**Films that contain cadmium and their calculated band gap, electron affinity and ionisation energy**

This table reports calculated band gap, electron affinity and ionisation energy for 6 films that contain cadmium. The calculations used PW91 in GPAW 26.7.0. The calculations used structures previously relaxed with PBEsol.

```
crystal,crystal structure,film,band gap (eV),electron affinity (eV),ionisation energy (eV)
CdS(110),zinc blende,4.2 Å,2.060,3.9,6.0
MgZn2CdO4(010),–,"11 Å, Cd at the surface",0.681,4.5,5.1
ZnCdHgSe3(11-20),P3m1,8.4 Å,1.191,4.4,5.6
CdTe(110),zinc blende,13.8 Å,1.239,4.0,5.3
ZnCdSe2(11-20),P3m1,8.3 Å,1.790,4.1,5.9
ZnCd2Te3(11-20),P3m1,4.5 Å,2.338,3.0,5.3
```

In most cases, the band gap is smaller where the electron affinity is larger. ZnCdSe2(11-20) and CdTe(110) run counter to this trend. The electron affinity is 4.1 eV for ZnCdSe2(11-20) and 4.0 eV for CdTe(110), whereas the band gap is 1.790 eV and 1.239 eV, so that the band gap of ZnCdSe2(11-20) is larger despite its larger electron affinity. The electron affinity of MgZn2CdO4(010), 4.5 eV, is the largest electron affinity in the set. At the other end lies ZnCd2Te3(11-20), with 3.0 eV.